We run VASP with r2SCAN on 10 crystals of space group Pna2_1 and report their calculated density, effective electron mass and effective hole mass in the table.

| crystal | density (g/cm³) | electron mass (mₑ) | hole mass (mₑ) |
|---|---|---|---|
| LiAlO2 | 2.73 | 0.48 | 3.0 |
| ZnCl2 | 2.99 | 0.45 | 1.4 |
| MnSiN2 | 4.30 | 2.78 | 1.4 |
| ZnSiN2 | 4.90 | 0.34 | 1.2 |
| LiGaO2 | 4.19 | 0.42 | 1.2 |
| LiAlSe2 | 3.43 | 0.28 | 0.8 |
| LiGaSe2 | 4.16 | 0.30 | 0.6 |
| ZnGeN2 | 6.05 | 0.19 | 0.6 |
| ZnSnN2 | 6.52 | 0.07 | 0.2 |
| MgGeSb2 | 4.48 | 0.36 | 0.2 |

The density reaches its maximum for ZnSnN2 (6.52 g/cm³) and its minimum for LiAlO2 (2.73 g/cm³). Where the effective hole mass is larger, the density is usually lower. One exception involves MnSiN2 and LiAlSe2. The effective hole mass of MnSiN2 is larger (1.4 mₑ against 0.8 mₑ), but its density is higher (4.30 g/cm³ against 3.43 g/cm³). A similar exception appears for ZnSiN2 and LiGaSe2: the effective hole mass of ZnSiN2 is larger than that of LiGaSe2 (1.2 mₑ against 0.6 mₑ), but the density of ZnSiN2 is higher (4.90 g/cm³ against 4.16 g/cm³). The mean density reaches 5.44 g/cm³ among the 4 crystals that contain nitrogen and 3.66 g/cm³ among the rest.